## Tin vacancies in crystals that contain sulfur: calculated maximum shift of a host atom and defect formation energy

For 7 tin vacancies in crystals that contain sulfur, the maximum shift of a host atom and defect formation energy given in the table were obtained from PET-OMAD-S calculations performed with UPET 0.3.1.

| crystal | crystal structure | defect | max. shift of a host atom (Å) | defect formation energy (eV) |
|---|---|---|---|---|
| SnPbSeS | R3m | Sn vacancy, cell of 27 atoms | 0.2 | 0.93 |
| SnPbTeS | R3m | Sn vacancy, cell of 27 atoms | 0.2 | 0.96 |
| HfSn3S8 | R-3m | Sn vacancy, cell of 23 atoms | 0.8 | 2.65 |
| TiSn3S8 | R-3m | Sn vacancy, cell of 23 atoms | 0.8 | 2.22 |
| Sn4TeS7 | – | Sn vacancy (next to 6 S), sheet, cell of 35 atoms | 0.9 | 3.75 |
| SnS2 | Fd-3m | Sn vacancy, cell of 23 atoms | 1.0 | 3.54 |
| ZrSnSe2S2 | P-4 | Sn vacancy (next to 4 S), cell of 23 atoms | 1.2 | 2.80 |

The highest defect formation energy in the table is found for the Sn vacancy in Sn4TeS7, at 3.75 eV, and the lowest for the Sn vacancy in SnPbSeS, at 0.93 eV. In general, a larger maximum shift of a host atom goes along with a higher defect formation energy in this set. For the Sn vacancy in ZrSnSe2S2 and the Sn vacancy in Sn4TeS7 the tendency does not hold. With 1.2 Å, the maximum shift of a host atom of the Sn vacancy in ZrSnSe2S2 is larger than the 0.9 Å of the Sn vacancy in Sn4TeS7, yet its defect formation energy, 2.80 eV, is lower than 3.75 eV.

We treat the defects as neutral and give their energies for the exchange of atoms with the pure elements.